Calculated minimum direct gaps of crystals that contain caesium

Using HSE06@PBE as implemented in GPAW, the minimum direct gaps were computed for 11 crystals that contain caesium. The table summarizes these values. Before these calculations, the structures had been relaxed with PBEsol. Unlike the other columns, the mean atomic mass is not calculated but is fixed by the chemical formula. Whether all of these crystals can be prepared is not something calculations of this kind can show. Some of them have so far been described only in theory.

```
crystal,structure,minimum direct gap (eV),mean atomic mass (u)
CsNaSn2Cl6,P4/mmm,1.1,60.60
Cs2SrSnCl6,P4/mmm,2.1,68.48
CsNaMgSe2,P-4m2,2.6,67.63
Cs2HfI6,Fm-3m,3.2,133.97
Cs3I2Br,C2/m,5.0,122.07
Cs5RbBr6,P-3m1,5.5,102.45
Cs2AlAgF6,Fm-3m,5.6,51.47
Cs2Ba2BrCl5,Cmmm,5.7,79.76
CsSrBr3,Pnma,5.9,92.05
CsCaBr3,cubic perovskite,5.9,82.54
CsKCl2,R-3m,6.3,60.73
```

In this table, the minimum direct gap and the mean atomic mass show no clear relation to each other. A similar minimum direct gap does not guarantee a similar mean atomic mass. For Cs5RbBr6 the two values are 5.5 eV and 102.45 u, and for Cs2AlAgF6 they are 5.6 eV and 51.47 u.